The values below are calculated with MACE-MPA-0 in MACE 0.3.16 and cover the maximum zone-centre phonon frequency without LO shift, density, mean nearest-neighbour distance and elastic constant C33 of 10 crystals of space group I4/mmm.

```
crystal     max. phonon at Γ, no LO shift (cm⁻¹)  density (g/cm³)  mean nearest-neighbour distance (Å)  C33 (GPa)
V2WC3                                     640.26            9.317                               2.0581      625.9
Hf2Ti2VN5                                 629.07            9.107                               2.0799      383.6
Hf2WC3                                    677.89           13.628                               2.2396      692.6
Zr2Hf3N5                                  453.42           11.000                               2.2439      498.0
VCo4Si10                                  377.37            4.669                               2.3310      213.8
Co2Pt3Si10                                339.04            7.279                               2.3915      196.5
CaS2                                      488.21            2.291                               2.3929       35.0
HfMn4Al8                                  366.50            5.453                               2.5698      187.0
AlCu5Au2                                  276.40           11.091                               2.5776      155.6
TaNb6                                     208.04            9.583                               2.8719      235.9
```

The mean nearest-neighbour distance and the elastic constant C33 run in opposite directions, with a larger mean nearest-neighbour distance generally going with a lower elastic constant C33. TaNb6 departs from this trend: its mean nearest-neighbour distance is larger than that of CaS2 (2.8719 Å against 2.3929 Å), yet its elastic constant C33 is higher (235.9 GPa against 35.0 GPa). Averaged over the 4 crystals that contain hafnium, the elastic constant C33 is 440.3 GPa, compared with 243.8 GPa for the rest.